Worked example with point defects in crystals that contain oxygen and their distance to the site's neighbours and maximum atomic spin moment

For this exercise we took 11 point defects in crystals that contain oxygen and calculated their distance to the site's neighbours and maximum atomic spin moment with PBE, using VASP 6.6.1. The results are in the table.

| crystal | crystal structure | defect | mean distance to neighbours (Å) | max. spin moment of an atom (μB) |
|---|---|---|---|---|
| BPO4 | I-4 | Si-doped, cell of 30 atoms | 1.63 | 0.17 |
| CoPdO2 | R-3m | 25% N | 1.88 | 0.37 |
| HfSiO4 | F-43m | Ag-doped, cell of 24 atoms | 1.96 | 0.17 |
| Ba2MgReO6 | Fm-3m | 4.17% N | 2.00 | 0.58 |
| Ba2HfTiO6 | Amm2 | 16.7% N | 2.10 | 0.52 |
| HfO2 | P4_2/nmc | 25% N, +1% biaxial strain in the (001) plane | 2.15 | 0.50 |
| ScGaO3 | R3c | 16.7% N | 2.16 | 0.53 |
| NiCO3 | R-3c | Li-doped, cell of 40 atoms | 2.16 | 1.59 |
| MgZnO2 | P-4m2 | Ag-doped, cell of 32 atoms | 2.22 | 0.30 |
| Mg3Zn2O5 | R-3m | Ag-doped, cell of 40 atoms | 2.27 | 0.36 |
| LaLuY2O6 | P3m1 | Sr-doped, cell of 30 atoms | 2.45 | 0.13 |

Sorting the crystals by distance to the site's neighbours did not put the maximum atomic spin moment in any clear order.